**Exercise: comparing volume per atom and density across crystals of space group Pmm2**

We start from a table of 12 crystals of space group Pmm2. For each one it gives the volume per atom and density, as calculated with PET-OMat-S in UPET.

\begin{tabular}{lrr}
\hline
crystal & volume per atom (Å³) & density (g/cm³) \\
\hline
Fe2NiPt & 12.65 & 12.0 \\
ZrTaAl4Co6 & 13.01 & 7.8 \\
IrRu3 & 13.93 & 14.8 \\
WMoAsP & 15.45 & 10.4 \\
ZrHfV2Si4 & 15.72 & 6.4 \\
Ni3Cu2AgBi2 & 16.15 & 10.7 \\
In4Ni6CuPd & 16.39 & 8.3 \\
Sr2TaBiO6 & 17.37 & 6.3 \\
Sr2VInS6 & 25.20 & 3.5 \\
Al2In2SbAs2P & 27.10 & 4.5 \\
Al2In2BiSbAs2 & 30.45 & 5.2 \\
MgZnCd2Te3Se & 32.33 & 5.0 \\
\hline
\end{tabular}

Looking down the density column, the largest value belongs to IrRu3 (14.8 g/cm³) and the smallest to Sr2VInS6 (3.5 g/cm³). On the whole, the volume per atom decreases as the density increases. Not every pair follows this. Although Ni3Cu2AgBi2 has a higher density than ZrTaAl4Co6 (10.7 g/cm³ against 7.8 g/cm³), its volume per atom is larger (16.15 Å³ against 13.01 Å³). Comparing Ni3Cu2AgBi2 with ZrTaAl4Co6, we find that Ni3Cu2AgBi2 has the larger volume per atom but also the heavier atoms on average (103.6 u against 61.1 u). The heavier atoms explain why Ni3Cu2AgBi2 is denser. Comparing In4Ni6CuPd with ZrHfV2Si4 gives a further exception. With a density of 8.3 g/cm³, In4Ni6CuPd lies above ZrHfV2Si4 at 6.4 g/cm³, so In4Ni6CuPd has the higher density. Even so, its volume per atom of 16.39 Å³ is larger than the 15.72 Å³ found for ZrHfV2Si4. The mean atomic mass of In4Ni6CuPd is 81.8 u, compared with 60.5 u for ZrHfV2Si4. This difference is large enough to outweigh the larger volume per atom of In4Ni6CuPd, and it explains why In4Ni6CuPd is the denser crystal. Averaged over the 4 crystals that contain indium, the density is 5.4 g/cm³, against 9.2 g/cm³ for the remaining crystals.